### Results for crystals that contain aluminium: mean nearest-neighbour distance, refractive index, Young's modulus and bulk modulus

Calculations with PBE in VASP yield the mean nearest-neighbour distance, refractive index, Young's modulus and bulk modulus for 17 crystals that contain aluminium. These values make up the table.

\begin{tabular}{lrrrrr}
\hline
crystal & structure & mean nearest-neighbour distance (Å) & long-wavelength refractive index & Young's modulus (GPa) & bulk modulus (GPa) \\
\hline
ZnAl4CdO8 & F-43m & 1.958 & 1.897 & 206.9 & 180.3 \\
YAlO3 & P6\_3/mmc & 1.946 & 1.950 & 216.1 & 171.5 \\
AlInO3 & R32 & 1.991 & 2.041 & 220.2 & 187.0 \\
AlGaIn2O6 & P-6m2 & 1.985 & 2.071 & 207.5 & 175.3 \\
LuSc2AlO6 & R3 & 2.006 & 2.093 & 211.5 & 176.9 \\
TaAlO4 & Cmmm & 1.961 & 2.158 & 302.8 & 210.7 \\
GaAlN2 & Pmn2\_1 & 1.923 & 2.272 & 280.0 & 183.0 \\
LaScAlBiO6 & R3 & 2.051 & 2.277 & 136.8 & 124.5 \\
ScAl2BiO6 & R3 & 1.972 & 2.289 & 223.8 & 154.0 \\
ScAl2GaN4 & Pm & 1.931 & 2.356 & 210.5 & 169.2 \\
AlGaAg2O4 & P-3m1 & 2.017 & 2.438 & 141.1 & 145.1 \\
YAlN2 & P3m1 & 2.012 & 2.469 & 113.6 & 132.0 \\
HfAl2PbO6 & P4/mmm & 1.998 & 2.504 & 296.1 & 193.4 \\
HfAl2GeO6 & P4/mmm & 1.980 & 2.636 & 295.3 & 200.6 \\
InAlN2 & R-3m & 2.158 & 2.752 & 305.5 & 198.5 \\
Sc3AlGa2N6 & C2/m & 2.145 & 2.943 & 278.6 & 206.9 \\
AlGa4P5 & I-4m2 & 2.383 & 3.176 & 124.3 & 78.0 \\
\hline
\end{tabular}

At 210.7 GPa, the bulk modulus of TaAlO4 is the highest in the table. At the other end stands AlGa4P5, with 78.0 GPa. Crystals with a higher bulk modulus tend to have a higher Young's modulus as well. Compare ZnAl4CdO8 with ScAl2BiO6. The bulk modulus is 180.3 GPa for ZnAl4CdO8 and 154.0 GPa for ScAl2BiO6. The Young's modulus, however, is 206.9 GPa for ZnAl4CdO8 and 223.8 GPa for ScAl2BiO6, so it is lower for ZnAl4CdO8. A further exception appears when Sc3AlGa2N6 is compared with HfAl2PbO6. Here Sc3AlGa2N6 shows the higher bulk modulus (206.9 GPa against 193.4 GPa). Yet its Young's modulus of 278.6 GPa is lower than the 296.1 GPa found for HfAl2PbO6.